# Calculated change in volume per atom and distance to the site's neighbours for bismuth-doped crystals

The table lists 9 bismuth-doped crystals with their change in volume per atom and distance to the site's neighbours. I calculated all values with SevenNet-0+D3(BJ) in SevenNet.

| crystal | crystal structure | defect | change in volume (%) | mean distance to neighbours (Å) |
|---|---|---|---|---|
| TiSn2Se3S3 | P3m1 | Bi-doped, cell of 36 atoms | 1.00 | 2.7668 |
| Mo4Te3Se2S3 | P3m1 | Bi-doped, cell of 36 atoms | 0.26 | 2.7658 |
| SbSI | Pnma | Bi-doped, cell of 24 atoms | 0.44 | 2.7585 |
| MoS2 | P6_3/mmc | Bi-doped, cell of 24 atoms | 2.46 | 2.7438 |
| WSe2 | P6_3/mmc | Bi-doped, −0.5% biaxial strain in the (0001) plane, cell of 24 atoms | 2.17 | 2.7426 |
| MoSe2 | P6_3/mmc | Bi-doped, cell of 24 atoms | 2.11 | 2.7354 |
| ZnCdTeSe | P3m1 | Bi-doped, cell of 36 atoms | 0.52 | 2.7014 |
| SnSiO4 | Cmmm | Bi-doped, cell of 24 atoms | 8.83 | 2.1900 |
| SiO2 | P3_221 | Bi-doped, cell of 27 atoms | 6.30 | 2.1232 |

The largest change in volume per atom in the table belongs to Bi-doped SnSiO4, at 8.83 %, and the smallest to Bi-doped Mo4Te3Se2S3, at 0.26 %. On the whole, a larger change in volume per atom mostly comes with a smaller distance to the site's neighbours here.

I note an exception in Bi-doped MoS2 and Bi-doped ZnCdTeSe. The change in volume per atom is 2.46 % for Bi-doped MoS2 and 0.52 % for Bi-doped ZnCdTeSe, and the distance to the site's neighbours is 2.7438 Å and 2.7014 Å, so the distance to the site's neighbours of Bi-doped MoS2 is larger. For the 5 entries that contain selenium, the mean change in volume per atom comes to 1.21 %. For the others it is 4.51 %.